### Log entry: elastic constant C11, transverse speed of sound and maximum zone-centre phonon frequency without LO shift of crystals of space group P4/mmm

For 18 crystals of space group P4/mmm we now have elastic constant C11, transverse speed of sound and maximum zone-centre phonon frequency without LO shift, calculated at the SevenNet-l3i5 level in SevenNet. They are all in the table.

```
crystal     C11 (GPa)  transverse speed of sound (km/s)  max. phonon at Γ, no LO shift (cm⁻¹)
V2MnFe          333.0                              2.35                                   283
Ba3ZnP2O         52.3                              1.80                                   396
HfNbCN          471.5                              3.57                                   550
Al2GaF9         281.1                              4.64                                   690
BaCaRu2O6       251.9                              2.92                                   656
BaSrRu2O6       245.8                              3.05                                   532
Ba2AlSbO6       260.4                              3.90                                   628
FeNiIr2         417.5                              2.44                                   345
Ce3ZrO8         288.1                              3.34                                   592
LaGa2BiO6       274.7                              3.23                                   683
LiLaRu2O6       255.7                              2.28                                   656
ZnGaCu2         143.5                              1.32                                   198
GeSnS2           95.6                              2.44                                   133
Hg4Te2SeS        69.5                              1.22                                   160
CrW3O12         430.1                              3.98                                  1041
GaInS2           83.5                              2.12                                   240
SnPb3Te3S        64.7                              1.67                                   152
Sr2CaRu3O9      227.7                              2.99                                   643
```

On the whole, crystals with a higher maximum zone-centre phonon frequency without LO shift also have a higher transverse speed of sound, though not every pair follows this. Compare LiLaRu2O6 with BaSrRu2O6: maximum zone-centre phonon frequency without LO shift is 656 cm⁻¹ and 532 cm⁻¹, transverse speed of sound is 2.28 km/s and 3.05 km/s. So LiLaRu2O6 has the higher maximum zone-centre phonon frequency without LO shift but the lower transverse speed of sound. Likewise for Ba3ZnP2O and GeSnS2: with 396 cm⁻¹ against 133 cm⁻¹, Ba3ZnP2O has the higher maximum zone-centre phonon frequency without LO shift, yet Ba3ZnP2O is the one whose transverse speed of sound is lower (1.80 km/s vs. 2.44 km/s). Splitting the table: the 4 crystals that contain sulfur average 171 cm⁻¹ in maximum zone-centre phonon frequency without LO shift, the rest 564 cm⁻¹.